For 11 crystals that contain cadmium, the volume per atom and bulk modulus shown below come from calculations with r2SCAN, run in VASP.

| crystal | structure | volume per atom (Å³) | bulk modulus (GPa) |
|---|---|---|---|
| RbCdBr3 | cubic perovskite | 33.436 | 29.3 |
| Cd2Si2SbAs3 | C2 | 25.485 | 63.3 |
| Cd2Si2Sb3As | C2 | 28.693 | 54.8 |
| CdSnP2 | I-42d | 25.531 | 65.3 |
| CdHgS2 | P4/mmm | 20.759 | 80.0 |
| Cd2SeS | I-42d | 27.121 | 56.4 |
| CdPd | WC type | 17.373 | 115.2 |
| CdTe | P6_222 | 31.530 | 43.0 |
| Cd4TeSe3 | P3m1 | 30.447 | 48.4 |
| BeCdGe2As4 | I-4 | 22.477 | 68.8 |
| Cd4SeS3 | Amm2 | 26.292 | 58.5 |

- Looking at volume per atom alone, RbCdBr3 leads with 33.436 Å³, and CdPd trails with 17.373 Å³.
- As a rule, the bulk modulus falls as the volume per atom rises in this table.
- Not every pair fits. With a volume per atom of 25.531 Å³, CdSnP2 is ahead of Cd2Si2SbAs3 at 25.485 Å³, but its bulk modulus of 65.3 GPa is higher than the 63.3 GPa of Cd2Si2SbAs3.

A word of caution: calculations like these do not show that each crystal can be made, and some have never existed outside of paper.